**The entropy at 298 K, Poisson's ratio and heat capacity at 300 K of crystals that contain gallium from calculation**

The table below lists the entropy at 298 K, Poisson's ratio and heat capacity at 300 K of 12 crystals that contain gallium, all calculated with r2SCAN in VASP 6.6.1.

| crystal | entropy at 298 K (J/(K·mol of atoms)) | Poisson's ratio | isobaric heat capacity at 300 K (J/(K·mol of atoms)) |
|---|---|---|---|
| GaAl3N4 (Cm) | 11 | 0.2463 | 15.58 |
| AlGaO3 (R3c) | 13 | 0.2688 | 17.18 |
| GaAlN2 (Cm) | 13 | 0.2528 | 16.26 |
| Ga2O3 (R-3c) | 16 | 0.3095 | 18.57 |
| Ti3GaN4 (Pm-3m) | 18 | 0.2680 | 19.68 |
| Ga3InN4 (Cm) | 18 | 0.2791 | 18.19 |
| GaN (rock salt) | 19 | 0.2249 | 20.24 |
| GaP (wurtzite) | 26 | 0.2305 | 21.77 |
| GaP (P4_2/mnm) | 26 | 0.2795 | 21.88 |
| AlGaRu2 (Heusler) | 29 | 0.2862 | 23.70 |
| GaAs (zinc blende) | 32 | 0.2382 | 23.29 |
| Ga4SbAs2P (P-42m) | 32 | 0.2333 | 23.15 |

Of all the crystals in the table, Ga2O3 has the highest Poisson's ratio, at 0.3095, and GaN the lowest Poisson's ratio, at 0.2249. The entropy at 298 K and the Poisson's ratio seem to vary independently in this set of crystals, with no clear pattern linking them.